For 11 palladium-doped crystals, the density of states near the Fermi level, distance to the site's neighbours and change in volume per atom were calculated in GPAW 26.7.0 at the PBEsol level and are listed in the table.

| crystal | crystal structure | defect | DOS within 0.4 eV of the Fermi level (states/eV per atom) | mean distance to neighbours (Å) | change in volume (%) |
|---|---|---|---|---|---|
| CoNiSi2Ge2 | R3m | Pd-doped, cell of 24 atoms | 0.3 | 2.49 | 3.12 |
| CoSi2 | R-3m | Pd-doped, −1% biaxial strain in the (111) plane, cell of 24 atoms | 0.3 | 2.43 | 1.87 |
| YCo2B2 | I4/mmm | Pd-doped, cell of 25 atoms | 0.4 | 2.13 | 1.69 |
| Al2Cu | I4/mcm | Pd-doped, cell of 24 atoms | 0.4 | 2.57 | 1.23 |
| Cu3SbSe4 | I-42m | Pd-doped, cell of 32 atoms | 0.4 | 2.44 | 0.67 |
| Li2GaRh | F-43m | Pd-doped, cell of 32 atoms | 0.3 | 2.61 | 0.66 |
| PtRu2 | R32 | Pd-doped, cell of 24 atoms | 1.2 | 2.72 | 0.53 |
| LiGaAg2 | Heusler | Pd-doped, cell of 32 atoms | 0.3 | 2.65 | -0.50 |
| ZrAu2 | I4/mmm | Pd-doped, cell of 27 atoms | 0.5 | 2.87 | -0.51 |
| BaIn2AgIr | I4mm | Pd-doped, cell of 25 atoms | 0.6 | 2.74 | -0.94 |
| Al3Ag | Cmmm | Pd-doped, cell of 32 atoms | 0.4 | 2.80 | -0.97 |

Pd-doped CoNiSi2Ge2 has the largest change in volume per atom, at 3.12 %. Pd-doped Al3Ag has the smallest, at -0.97 %. The distance to the site's neighbours and the change in volume per atom tend to move in opposite directions: where the distance to the site's neighbours is larger, the change in volume per atom is usually smaller. Pd-doped CoNiSi2Ge2 and Pd-doped YCo2B2 break the pattern. Pd-doped CoNiSi2Ge2 has the larger distance to the site's neighbours, 2.49 Å to 2.13 Å, but its change in volume per atom is larger, 3.12 % to 1.69 %. Among the 3 crystals that contain cobalt, the change in volume per atom averages 2.23 %. The other crystals average 0.02 %.